Mean nearest-neighbour distance and band gap of crystals of space group P2_1/m

Listed below are the mean nearest-neighbour distance and band gap of 8 crystals of space group P2_1/m. The values were calculated with VASP 6.6.1 at the r2SCAN level.

\begin{tabular}{lrr}
\hline
crystal & mean nearest-neighbour distance (Å) & band gap (eV) \\
\hline
KClO3 & 1.7482 & 6.000 \\
KBrO3 & 1.8889 & 4.764 \\
KIO3 & 2.0079 & 3.562 \\
Si5Ge & 2.3585 & 0.739 \\
CoNiSi2 & 2.2565 & 0.000 \\
CoNiB2 & 1.9332 & 0.000 \\
TiTaNb2Re4 & 2.7116 & 0.000 \\
Pt6Si5 & 2.3993 & 0.000 \\
\hline
\end{tabular}

For the series KClO3 6.000 eV, KBrO3 4.764 eV, KIO3 3.562 eV, obtained by moving one element down its group, each step is accompanied by a decrease in band gap. A larger mean nearest-neighbour distance is generally accompanied by a smaller band gap, although the trend is not strict. This tendency is not followed by Si5Ge and CoNiB2. Although the mean nearest-neighbour distance of Si5Ge is larger (2.3585 Å against 1.9332 Å), its band gap of 0.739 eV is larger than the 0.000 eV of CoNiB2.